Calculated values of mean nearest-neighbour distance, formation energy and maximum zone-centre phonon frequency without LO shift for crystals that contain selenium

For 11 crystals that contain selenium, the table gives the mean nearest-neighbour distance, formation energy and maximum zone-centre phonon frequency without LO shift as we calculate them with MACE-MPA-0, using MACE 0.3.16.

```
crystal,mean nearest-neighbour distance (Å),formation energy (eV/atom),"max. phonon at Γ, no LO shift (cm⁻¹)"
Hf2SeN (Pmm2),2.44,-1.081,355.0
Sc3InSe2O4 (Amm2),2.28,-2.493,645.3
Sr2TaAlSe6 (C2/m),2.66,-1.151,239.7
Hf2TiNbSe8 (Cmm2),2.55,-0.977,213.3
Na2In2SeO3 (Imm2),2.26,-1.364,452.9
GaInSe3 (P6_3/mmc),2.62,-0.407,233.9
ZnCdSeO (I2_12_12_1),2.20,-0.953,408.7
Sn5SeS4 (Immm),2.93,-0.408,232.8
MnCoSeS (P-6m2),2.48,-0.290,199.5
Ge2SnTeSe2 (Immm),2.87,-0.218,148.1
AlGaSe3 (R-3),2.49,-0.583,267.7
```

In most cases, a higher maximum zone-centre phonon frequency without LO shift goes with a lower formation energy. ZnCdSeO and Sr2TaAlSe6 go against this tendency. The maximum zone-centre phonon frequency without LO shift of ZnCdSeO is higher (408.7 cm⁻¹ against 239.7 cm⁻¹), yet its formation energy is higher (-0.953 eV/atom against -1.151 eV/atom).

The comparison of GaInSe3 with Hf2TiNbSe8 gives a further exception. Although GaInSe3 has the higher maximum zone-centre phonon frequency without LO shift, with 233.9 cm⁻¹ against 213.3 cm⁻¹, its formation energy (-0.407 eV/atom) is higher than the value for Hf2TiNbSe8 (-0.977 eV/atom). Averaged over the 3 crystals that contain oxygen, the maximum zone-centre phonon frequency without LO shift is 502.3 cm⁻¹, against 236.2 cm⁻¹ for the remaining crystals. Ge2SnTeSe2 gives the lowest maximum zone-centre phonon frequency without LO shift we find in this table, 148.1 cm⁻¹, while Sc3InSe2O4 gives the highest maximum zone-centre phonon frequency without LO shift, 645.3 cm⁻¹.